Point defects in crystals that contain germanium: change in volume per atom and distance to the site's neighbours

The change in volume per atom and distance to the site's neighbours of 7 point defects in crystals that contain germanium are given in the table. All of them were obtained from calculations with PBEsol in GPAW 26.7.0.

```
crystal   crystal structure                                               defect  change in volume (%)  mean distance to neighbours (Å)
Ge2SiN4                  P1                           Al-doped, cell of 28 atoms                   0.3                            1.855
SiGeO4                 Cmmm       12.5% N, +2% biaxial strain in the (001) plane                   1.0                            1.883
GeO2                 rutile                                               25% Sb                  10.8                            2.034
Si2GeC               Pmn2_1                                             6.25% In                   2.9                            2.243
SiGe5                  P3m1                                              2.5% Ga                  -0.1                            2.427
SiGe                 Cmc2_1  6.25% Ga, +2.4% biaxial strain in the (10-10) plane                  -0.4                            2.462
Ta2NbGe6               C222                                             16.7% Si                  -1.6                            2.750
```

- Ta2NbGe6 with 16.7% Si has the largest distance to the site's neighbours in the table, at 2.750 Å. The smallest distance to the site's neighbours belongs to Al-doped Ge2SiN4, at 1.855 Å.
- On the whole, the distance to the site's neighbours goes down as the change in volume per atom goes up: where the change in volume per atom is larger, the distance to the site's neighbours is mostly smaller.
- An example that does not fit is GeO2 with 25% Sb, whose change in volume per atom of 10.8 % is larger than the 0.3 % of Al-doped Ge2SiN4, while its distance to the site's neighbours, at 2.034 Å, is larger than the 1.855 Å of Al-doped Ge2SiN4.